We calculated the volume per atom and band gap of 10 crystals that contain selenium. The calculations used vdW-DF-cx and were run in VASP.

```json
[
  {"crystal": "TaWSe4", "structure": "P-6m2", "volume per atom (Å³)": 20.8, "band gap (eV)": 0.000},
  {"crystal": "Zn2TeSe", "structure": "P4/mmm", "volume per atom (Å³)": 20.9, "band gap (eV)": 0.000},
  {"crystal": "AlWSe4", "structure": "Cmmm", "volume per atom (Å³)": 22.1, "band gap (eV)": 0.000},
  {"crystal": "HfTaSe4", "structure": "P-6m2", "volume per atom (Å³)": 22.3, "band gap (eV)": 0.000},
  {"crystal": "ZrSeS", "structure": "P3m1", "volume per atom (Å³)": 23.3, "band gap (eV)": 0.384},
  {"crystal": "Ga4TeSe2S", "structure": "P3m1", "volume per atom (Å³)": 25.0, "band gap (eV)": 0.541},
  {"crystal": "Ti3Te5Se", "structure": "R3", "volume per atom (Å³)": 25.0, "band gap (eV)": 0.000},
  {"crystal": "ScAuSe2", "structure": "R-3m", "volume per atom (Å³)": 25.4, "band gap (eV)": 0.392},
  {"crystal": "Al4TeSe2S", "structure": "P3m1", "volume per atom (Å³)": 25.4, "band gap (eV)": 0.588},
  {"crystal": "In4TeSe2S", "structure": "P3m1", "volume per atom (Å³)": 29.9, "band gap (eV)": 0.281}
]
```

The series Al4TeSe2S 0.588 eV, Ga4TeSe2S 0.541 eV, In4TeSe2S 0.281 eV replaces one element by the next one down its group. The band gap decreases at every step. In general, a larger band gap goes with a larger volume per atom.

Ga4TeSe2S and In4TeSe2S break the tendency. With 0.541 eV, Ga4TeSe2S has a larger band gap than In4TeSe2S, which has 0.281 eV. Yet the volume per atom of Ga4TeSe2S, 25.0 Å³, is smaller than that of In4TeSe2S, 29.9 Å³. Of the crystals in the table, 4 contain sulfur. They average 0.449 eV in band gap. The remaining crystals average 0.065 eV.